10 films with (111) faces were calculated with r2SCAN in VASP. The table gives their density of states near the Fermi level and net spin moment per atom. The calculations used structures previously relaxed with PBEsol.

```
crystal         crystal structure                     film  DOS within 0.2 eV of the Fermi level (states/eV per atom)  net moment per atom (μB)
Ni2Ag3Pt3(111)                  –   9 Å, Pt at the surface                                                        0.8                       0.3
Ni2Au3(111)                     –  12 Å, Ni at the surface                                                        0.5                       0.3
AlNi3(111)             Cu3Au type                    4.1 Å                                                        0.7                       0.3
Ni(111)                       fcc                   10.0 Å                                                        1.1                       0.7
FePd3(111)             Cu3Au type                    4.4 Å                                                        0.9                       1.1
Fe3W(111)              Cu3Au type                    6.2 Å                                                        1.2                       1.1
FePt3(111)             Cu3Au type                    6.7 Å                                                        0.8                       1.1
FeNi3(111)             Cu3Au type                    8.1 Å                                                        0.6                       1.3
Fe7Ru2(111)                     –   7 Å, Ru at the surface                                                        1.0                       2.4
Fe(111)                         –   7 Å, Fe at the surface                                                        0.7                       2.7
```

Density of states near the Fermi level and net spin moment per atom look unrelated across these entries. Fe3W(111) has the highest density of states near the Fermi level in the table, 1.2 states/eV per atom, and Ni2Au3(111) the lowest, 0.5 states/eV per atom.